A look at density of states near the Fermi level and formation energy in crystals that contain chlorine

Here are 11 crystals that contain chlorine, each with its density of states near the Fermi level and formation energy. The numbers come from calculations with PBE+D3(BJ), run in VASP.

| crystal | DOS within 0.2 eV of the Fermi level (states/eV per atom) | formation energy (eV/atom) |
|---|---|---|
| TaBiAs2Cl2 (P-6m2) | 0.511 | -0.1317 |
| NbBi2SbCl2 (P3m1) | 0.559 | -0.3089 |
| TaMoAs2Cl2 (P-6m2) | 0.624 | -0.4278 |
| VBiAs2Cl2 (P-6m2) | 0.780 | -0.1644 |
| Hg2PCl (P3m1) | 0.162 | -0.1095 |
| Cu2PbP2Cl2 (Fmm2) | 0.431 | -0.2099 |
| Cu2SnP2Cl2 (Fmm2) | 0.332 | -0.1884 |
| NbSbCl (R3m) | 0.510 | -0.5340 |
| TaSbCl (P3m1) | 0.427 | -0.4075 |
| GaCuCl2F2 (P4mm) | 0.217 | -1.2596 |
| TaWAs2Cl2 (P-6m2) | 0.544 | -0.0644 |

The density of states near the Fermi level and the formation energy do not follow each other in any obvious way. These results say nothing about whether each crystal can be made. Some of them are purely theoretical.